**Calculated formation energy, density and mean nearest-neighbour distance of crystals that contain niobium**

The formation energy, density and mean nearest-neighbour distance of 18 crystals that contain niobium are listed in the table below. All values were calculated with r2SCAN in VASP.

| crystal | formation energy (eV/atom) | density (g/cm³) | mean nearest-neighbour distance (Å) |
|---|---|---|---|
| NbPt (CsCl type) | -0.311 | 14.15 | 2.800 |
| Nb2WMo (P2/m) | -0.068 | 11.56 | 2.783 |
| Nb3Al5 (Pmmm) | -0.374 | 5.30 | 2.756 |
| NbWMo (Fmm2) | -0.067 | 12.56 | 2.730 |
| Ta3NbRu4 (Pmmm) | -0.337 | 13.61 | 2.712 |
| Nb3Al8 (C2/m) | -0.393 | 4.69 | 2.709 |
| NbRhSn (half-Heusler) | -0.579 | 8.90 | 2.671 |
| Ba2TiNbS6 (P-3m1) | -1.872 | 4.30 | 2.645 |
| TiNbAl2Ru4 (P4/mmm) | -0.809 | 8.74 | 2.640 |
| Nb2Ru3MoSi3 (Amm2) | -0.594 | 8.54 | 2.498 |
| TaNb4N5 (P-6m2) | -1.376 | 9.53 | 2.228 |
| Rb2NbSbO6 (Fm-3m) | -2.225 | 6.12 | 2.179 |
| TaNbVC3 (P-3m1) | -0.641 | 9.52 | 2.175 |
| Rb2TaNbO6 (Pmm2) | -2.803 | 6.63 | 2.095 |
| LuNbO4 (P2/c) | -3.474 | 7.77 | 1.961 |
| LuScTaNbO8 (P2) | -3.475 | 7.12 | 1.958 |
| NbAlO4 (I-4m2) | -3.065 | 4.46 | 1.924 |
| Lu2TaNbO8 (I-4m2) | -3.371 | 7.36 | 1.909 |

In most cases, the mean nearest-neighbour distance is larger where the formation energy is higher. One deviation is seen for TaNbVC3 compared with Ba2TiNbS6: the formation energy is higher for TaNbVC3 (-0.641 eV/atom) than for Ba2TiNbS6 (-1.872 eV/atom), whereas the mean nearest-neighbour distance of TaNbVC3 (2.175 Å) is smaller than that of Ba2TiNbS6 (2.645 Å).